## Maximum atomic spin moments of crystals that contain chromium

For 6 crystals that contain chromium we calculated the maximum atomic spin moments with PBEsol in GPAW, and the table collects those values. Just so it's clear, the relaxation of the structures was done earlier, with LDA. Unlike the other values, the mean atomic mass doesn't come from a calculation. The formula fixes it.

| crystal | structure | max. spin moment of an atom (μB) | mean atomic mass (u) |
|---|---|---|---|
| CrAgTeSe | R3m | 2.740 | 91.61 |
| Cr3Ag3Te3Se2S | Cm | 2.702 | 87.70 |
| Cr3Ag3Te3SeS2 | Cm | 2.686 | 83.79 |
| CrAgTeS | R3m | 2.652 | 79.88 |
| CrCoAs | P4/nmm | 1.850 | 61.95 |
| NbCrN2 | R-3m | 1.824 | 43.23 |

Here the order by maximum atomic spin moment and the order by mean atomic mass agree completely, without a single exception. The maximum atomic spin moment spans from 1.824 μB for NbCrN2 up to 2.740 μB for CrAgTeSe. It is worth keeping in mind that some of these crystals exist only on paper. The calculations say nothing about whether each one can actually be made.